Calculated density of states near the Fermi level and work function for films that contain silicon

The table below gives the density of states near the Fermi level and work function of 14 films that contain silicon, calculated with r2SCAN in the unnamed code. Keep in mind that the structures were not relaxed with the same method: the relaxation was done with PBE.

```
crystal	crystal structure	film	DOS within 0.2 eV of the Fermi level (states/eV per atom)	work function (eV)
Ni2SiGe(010)	P2_1/m	6.8 Å	0.415	4.72
ZrHfSi2(100)	P2_1/m	10.6 Å	0.475	3.59
Mn2SiGe(001)	P2_1	4.6 Å	0.524	4.33
MoSiGe(100)	Pmn2_1	5.1 Å	0.574	4.65
Ni3IrSi2Ge2(100)	I4mm	6.9 Å	0.481	4.77
CoPtSi4(11-20)	R-3m	7.8 Å	0.390	5.12
Al4SiC2(11-20)	R-3m	5.3 Å	0.069	4.24
NiPtSi2(100)	Pmn2_1	7.0 Å	0.405	4.92
W2MoSi6(100)	Fmmm	9.1 Å	0.449	4.30
Ti3Co2NiSi3(110)	Amm2	7.0 Å	0.784	4.18
Pd4Pt2Si2Ge(110)	Amm2	5.2 Å	0.413	4.71
Ti2SiGe(110)	P2/m	9.1 Å	0.684	4.57
TiVCo2Si2(100)	Pmn2_1	5.4 Å	0.998	4.74
CaSi2(11-20)	R-3m	9.7 Å	0.314	3.71
```

Sorting the table by density of states near the Fermi level does not put the work function in any recognisable order. Averaged over the 3 crystals that contain platinum, the work function is 4.92 eV, compared with 4.35 eV for the remaining ones.